### How sheets that contain germanium compare: mean nearest-neighbour distance, interlayer binding energy and layer spacing

The table lists 8 sheets that contain germanium. For each one it gives the mean nearest-neighbour distance, interlayer binding energy and layer spacing. All values were calculated with rev-vdW-DF2 in VASP.

```
crystal                             form  mean nearest-neighbour distance (Å)  binding energy of the two layers (J/m²)  layer spacing (Å)
ScGe2SbSe5          parallel, Se over Sb                               2.7593                                   0.2971             16.155
Ge2Sb2S5           turned 180°, S over S                               2.6862                                   0.1823             16.401
GeC         turned 180°, C over a hollow                               1.8662                                   0.2831              3.603
GeSb2Te4            parallel, Te over Sb                               2.9821                                   0.3117             14.229
GeBiSbSe4        turned 180°, Se over Se                               2.8052                                   0.1910             14.120
GeBiSbTe4        turned 180°, Te over Ge                               3.0037                                   0.3238             14.197
GeSb2Se4            parallel, Se over Sb                               2.7861                                   0.3026             13.446
Ge2BiSbSe5       turned 180°, Se over Sb                               2.8246                                   0.3125             16.320
```

The mean nearest-neighbour distance and the interlayer binding energy tend to rise together. Where the mean nearest-neighbour distance is larger, the interlayer binding energy is usually higher too. Not every crystal fits. GeBiSbSe4 has a larger mean nearest-neighbour distance than ScGe2SbSe5, 2.8052 Å against 2.7593 Å. Yet its interlayer binding energy is lower, 0.1910 J/m² against 0.2971 J/m². At the top for interlayer binding energy stands GeBiSbTe4, with 0.3238 J/m². At the bottom stands Ge2Sb2S5, with 0.1823 J/m². By mean nearest-neighbour distance, GeBiSbSe4 and Ge2BiSbSe5 are almost twins, at 2.8052 Å and 2.8246 Å. By interlayer binding energy they are not. It is 0.1910 J/m² for GeBiSbSe4 and 0.3125 J/m² for Ge2BiSbSe5.